Each of the 8 films that contain phosphorus below is given with its surface energy and mean nearest-neighbour distance. These were calculated with MACE-MPA-0 in MACE.

```
crystal,crystal structure,film,surface energy (J/m²),mean nearest-neighbour distance (Å)
MnRuP2(100),Pmn2_1,8.9 Å,1.5,2.27
Al2AsP(11-20),R3m,7.9 Å,0.7,2.36
Ga5As2P3(11-20),R3m,7.8 Å,0.6,2.38
Ga5SbAs2P2(11-20),R3m,4.1 Å,0.5,2.39
Ga3SbAsP(11-20),P3m1,6.2 Å,0.5,2.44
Na3AlP2(001),Ibam,4.5 Å,0.5,2.55
In2SbP(11-20),R3m,8.8 Å,0.4,2.62
Na4HgP2(11-20),R-3m,7.5 Å,0.4,2.65
```

Where the mean nearest-neighbour distance is larger, the surface energy is mostly lower.